The table below gives the density, Fermi velocity, lattice parameter a and density of states near the Fermi level of 8 crystals of space group P4/mmm that contain tungsten. All values come from r2SCAN+rVV10 calculations carried out in the unnamed plane-wave code.

\begin{tabular}{lrrrr}
\hline
crystal & density (g/cm³) & mean Fermi velocity (×10⁵ m/s) & a (Å) & DOS within 0.2 eV of the Fermi level (states/eV per atom) \\
\hline
IrW & 21.14 & 8.496 & 2.75 & 0.39 \\
RhW & 16.40 & 8.002 & 2.73 & 0.44 \\
CoW & 15.81 & 6.100 & 2.64 & 0.50 \\
CuW & 15.13 & 5.209 & 2.68 & 0.65 \\
Ti2AlW & 7.96 & 4.214 & 3.24 & 0.55 \\
Ti2InW & 9.50 & 3.652 & 3.29 & 0.58 \\
Ti2NiW & 9.64 & 3.558 & 3.11 & 0.85 \\
Ti2CuW & 9.48 & 3.435 & 3.17 & 0.94 \\
\hline
\end{tabular}

- The lattice parameter a spans a range from 2.64 Å for CoW to 3.29 Å for Ti2InW.
- The table shows a general tendency for the density to drop as the lattice parameter a grows.
- Compare IrW with CoW. The lattice parameter a of IrW is larger (2.75 Å against 2.64 Å), while its density is higher (21.14 g/cm³ against 15.81 g/cm³).
- The mean lattice parameter a is 3.20 Å among the 4 crystals that contain titanium and 2.70 Å among the others.
- In the series CoW 2.64 Å, RhW 2.73 Å, IrW 2.75 Å, one element descends its group and the lattice parameter a climbs with every substitution.